The table lists mean nearest-neighbour distance and density for 12 crystals of four elements, calculated with MACE-MPA-0 in MACE. The mean atomic mass is not a calculated result. It follows directly from the chemical formula.

```
crystal	mean nearest-neighbour distance (Å)	density (g/cm³)	mean atomic mass (u)
Li2WGeO6 (P4/m)	2.0002	5.772	36.63
Sr2OsGeO6 (Fm-3m)	2.1012	7.249	53.41
Hf2Ti2CN3 (Pmm2)	2.1757	9.723	63.34
TaNb2W3C5 (Cm)	2.0915	12.466	88.94
Al3Ga4SbAs6 (I-4m2)	2.4972	4.529	66.51
K6TaNbO16 (C2)	1.8532	3.226	31.85
Hf4CoIr3Sb4 (P-43m)	2.6733	12.394	153.05
Zn3Cd3Te5S (Pmmm)	2.8648	6.563	100.29
TaAlMoC (P-6m2)	2.3072	9.476	78.97
CdHgTeSe (P3m1)	2.7643	6.415	129.89
Sc8AlInN10 (P-1)	2.2019	4.707	32.08
MnCd3As2I2 (P3m1)	2.6461	4.883	99.48
```

Mean nearest-neighbour distance ranges from 1.8532 Å for K6TaNbO16 to 2.8648 Å for Zn3Cd3Te5S. The data show a tendency for a larger mean nearest-neighbour distance to go with a higher mean atomic mass.

Compare Sc8AlInN10 (mean nearest-neighbour distance 2.2019 Å, mean atomic mass 32.08 u) with TaNb2W3C5 (mean nearest-neighbour distance 2.0915 Å, mean atomic mass 88.94 u). Here the crystal with the larger mean nearest-neighbour distance has the lower mean atomic mass. A close match in mean nearest-neighbour distance between Hf4CoIr3Sb4 and MnCd3As2I2 (2.6733 Å, 2.6461 Å) is accompanied by a clear difference in mean atomic mass (153.05 u, 99.48 u).

Whether each of these crystals can actually be made is not determined by such calculations. Some are known only on paper.